For 11 crystals that contain niobium, we calculate the volume per atom and density with r2SCAN, running the calculations in the unnamed code, and collect the results in the table below. Unlike the other columns, the mean atomic mass needs no calculation beyond the formula itself.

```
crystal      structure  volume per atom (Å³)  mean atomic mass (u)  density (g/cm³)
NbTeS              R3m                  24.2                  84.2              5.8
Ta3NbC4         P4/mmm                  11.1                  85.5             12.7
Ta3Nb4VC2N6         Cm                  10.7                  67.1             10.4
Nb3W5            Im-3m                  16.6                 149.7             15.0
TaNb2AsO10        Amm2                  15.9                  43.0              4.5
TiNb4CN4          P3m1                  10.8                  48.8              7.5
TaNbMo2        Heusler                  16.7                 116.4             11.6
TaNb2N3           Immm                  10.7                  68.1             10.5
ZrTi4Nb3N8         R3m                  10.3                  42.1              6.8
Sc3NbN4          Pm-3m                  11.0                  35.5              5.3
NbRh            P4/mmm                  15.6                  97.9             10.4
```

Crystals with a higher mean atomic mass mostly have a higher density as well. With a mean atomic mass of 84.2 u, NbTeS outranks Ta3Nb4VC2N6 at 67.1 u. Its density, however, comes out lower: 5.8 g/cm³ for NbTeS against 10.4 g/cm³ for Ta3Nb4VC2N6.

The heavier atoms of NbTeS would by themselves raise its density, but they take up more room: 24.2 Å³ per atom against 10.7 Å³ in Ta3Nb4VC2N6. Since density is mean atomic mass over volume per atom, the larger volume makes NbTeS the less dense of the two. NbTeS and Ta3NbC4 have nearly the same mean atomic mass, 84.2 u and 85.5 u, but clearly different densities, 5.8 g/cm³ and 12.7 g/cm³.